## The formation energy, mean nearest-neighbour distance and density of crystals of space group P2/m

This table brings together 9 crystals of space group P2/m and reports their formation energy, mean nearest-neighbour distance and density, which we compute with PBEsol in Quantum ESPRESSO 7.5. The formula alone determines the mean atomic mass, so this column is not a calculated result.

| crystal | formation energy (eV/atom) | mean nearest-neighbour distance (Å) | density (g/cm³) | mean atomic mass (u) |
|---|---|---|---|---|
| AlInCu2O4 | −1.59 | 1.8814 | 5.91 | 41.61 |
| GaInCu2O4 | −1.25 | 1.8894 | 6.40 | 46.95 |
| NbV3O8 | −2.52 | 1.9099 | 5.04 | 31.14 |
| Mo2AsPO | −0.54 | 2.0859 | 6.18 | 62.76 |
| NaLi2F3 | −2.81 | 2.0922 | 2.68 | 15.64 |
| TiNbC2 | −0.82 | 2.1635 | 6.53 | 41.20 |
| ZrHf2WN4 | −1.50 | 2.2152 | 12.90 | 86.01 |
| Hf5TaN6 | −1.82 | 2.2289 | 14.29 | 96.45 |
| MnCoSb4 | −0.10 | 2.5375 | 8.21 | 100.15 |

Of all entries, MnCoSb4 shows the largest mean nearest-neighbour distance (2.5375 Å), while AlInCu2O4 shows the smallest (1.8814 Å). On the whole, the density grows with the mean nearest-neighbour distance: where the mean nearest-neighbour distance is larger, the density is mostly higher too. Compare NaLi2F3 with GaInCu2O4: the mean nearest-neighbour distance of NaLi2F3, 2.0922 Å, exceeds that of GaInCu2O4, 1.8894 Å, yet the density of NaLi2F3, 2.68 g/cm³, is lower than the 6.40 g/cm³ of GaInCu2O4.